# Values of maximum atomic spin moment and band gap on the k-point mesh for crystals that contain nickel

The table below lists the maximum atomic spin moment and band gap on the k-point mesh of 11 crystals that contain nickel, calculated with r2SCAN in VASP. The crystal structures were relaxed beforehand with PBE+U. A gap below 0.1 eV counts as zero.

```
crystal      structure  max. spin moment of an atom (μB)  gap on the k-point mesh (eV)
Na14MnNiO9          P3                              4.38                          0.78
Fe3NiP4O16          Pm                              4.16                          0.00
Fe2NiMoO6           R3                              3.80                          0.13
K2NiF5            C2/m                              2.16                          1.18
SrNb2Ni2O9        Aea2                              1.93                          0.00
Cs4ZnNi3F12       R-3m                              1.76                          2.87
Mg2Ni2OF6        Fd-3m                              1.74                          3.14
NiBi3O6           P31c                              1.67                          0.00
Ba3NiRuO6         C2/c                              1.59                          0.54
Sr2LuNi3O7        Pmm2                              1.44                          0.00
Sr2YNi3O8       P4/mmm                              1.20                          0.00
```

A mean band gap on the k-point mesh of 2.40 eV is found for the 3 crystals that contain fluorine, against 0.18 eV for all others in the table. For the crystals listed, the maximum atomic spin moment varies without any clear dependence on the band gap on the k-point mesh.